# Volume per atom and Young's modulus of crystals that contain bismuth

Unnamed-code calculations with PBEsol gave the volume per atom and Young's modulus of the 13 crystals that contain bismuth tabulated below.

```
crystal             volume per atom (Å³)  Young's modulus (GPa)
BaBi (P-6m2)                       43.89                     35
RbBiTe2 (P6_3/mmc)                 37.73                     37
AlIn2BiAs2 (Cm)                    29.04                     62
Li2In4Bi2Se3S (C2)                 28.70                     35
Al2BiP (P3m1)                      25.65                     69
Al2GaBiAs2 (P3m1)                  25.63                     77
YCd2BiBr2O4 (Pm)                   21.03                     39
Mg4Bi2O (I4/mmm)                   20.23                     67
SrBiClO2 (Cmcm)                    19.54                     44
Bi8TeSe3O8 (C2/m)                  18.65                     96
LaBiO4 (C2/c)                      14.65                    138
K2TaBiO6 (Fm-3m)                   13.51                    249
YBiO4 (C2/c)                       13.05                    155
```

Volume per atom and Young's modulus tend to run opposite ways: a larger volume per atom mostly means a lower Young's modulus. Al2BiP and SrBiClO2 run against the tendency. Al2BiP has the larger volume per atom, 25.65 Å³ against 19.54 Å³, yet the higher Young's modulus, 69 GPa against 44 GPa. Of these crystals, BaBi has the largest volume per atom, at 43.89 Å³, and YBiO4 the smallest volume per atom, at 13.05 Å³.